### Calculated effective hole mass and band gap of crystals that contain oxygen

Below are effective hole mass and band gap of 12 crystals that contain oxygen. All values were calculated with PBE+D4 in VASP. All geometries come from an earlier relaxation with PBE.

| crystal | structure | hole mass (mₑ) | band gap (eV) |
|---|---|---|---|
| MgSiO3 | C2/m | 2.71 | 4.445 |
| Cd4B3SbO10 | Cm | 2.51 | 1.752 |
| AlGaIn2O6 | P-6m2 | 1.89 | 1.657 |
| AlGaIn2O6 | R3 | 1.67 | 1.964 |
| Na6IBrO2 | P4/mmm | 1.35 | 1.903 |
| Zn6Al3GaO12 | Cm | 1.17 | 1.455 |
| MgO | P6_3mc | 1.07 | 3.453 |
| CaZnCd2O4 | Pm | 0.52 | 0.727 |
| MgZn3CdO5 | Cm | 0.50 | 0.749 |
| MgZnCd2O4 | Pm | 0.40 | 0.538 |
| ZnO | P6_3mc | 0.37 | 0.656 |
| Zn4CdO5 | Cm | 0.22 | 0.322 |

Of all crystals here, MgSiO3 has the largest effective hole mass and Zn4CdO5 the smallest. Crystals with a larger band gap mostly have a larger effective hole mass as well. MgO does not fit this trend. Its band gap is larger than that of AlGaIn2O6 (P-6m2) (3.453 eV against 1.657 eV), yet its effective hole mass is smaller (1.07 mₑ against 1.89 mₑ). 6 crystals here contain zinc. Their effective hole mass averages 0.53 mₑ, against 1.87 mₑ for the others.